Here are 10 crystals of the CsCl type with their maximum zone-centre phonon frequency without LO shift and lattice parameter a. The values come from vdW-DF-cx calculations run in VASP 6.6.1. The mean atomic mass is simply taken from each formula and isn't part of the calculated results.

```
crystal  mean atomic mass (u)  max. phonon at Γ, no LO shift (cm⁻¹)   a (Å)
MnAl                     41.0                                   344  2.9194
AlRu                     64.0                                   321  2.9825
AlNi                     42.8                                   300  2.8701
NbMo                     94.4                                   260  3.2061
RuSi                     64.6                                   235  2.9193
AlIr                    109.6                                   292  2.9987
FeNi                     57.3                                   214  2.8104
ZrRu                     96.1                                   193  3.2376
AlFe                     41.4                                   357  2.8537
TaRu                    141.0                                   146  3.1451
```

Crystals with a higher maximum zone-centre phonon frequency without LO shift mostly have a lower mean atomic mass, though not in every case. Compare AlIr and FeNi: AlIr has a maximum zone-centre phonon frequency without LO shift of 292 cm⁻¹ and FeNi one of 214 cm⁻¹, so AlIr has the higher maximum zone-centre phonon frequency without LO shift. Its mean atomic mass is higher, though: 109.6 u for AlIr, 57.3 u for FeNi. The highest maximum zone-centre phonon frequency without LO shift belongs to AlFe (357 cm⁻¹), the lowest to TaRu (146 cm⁻¹).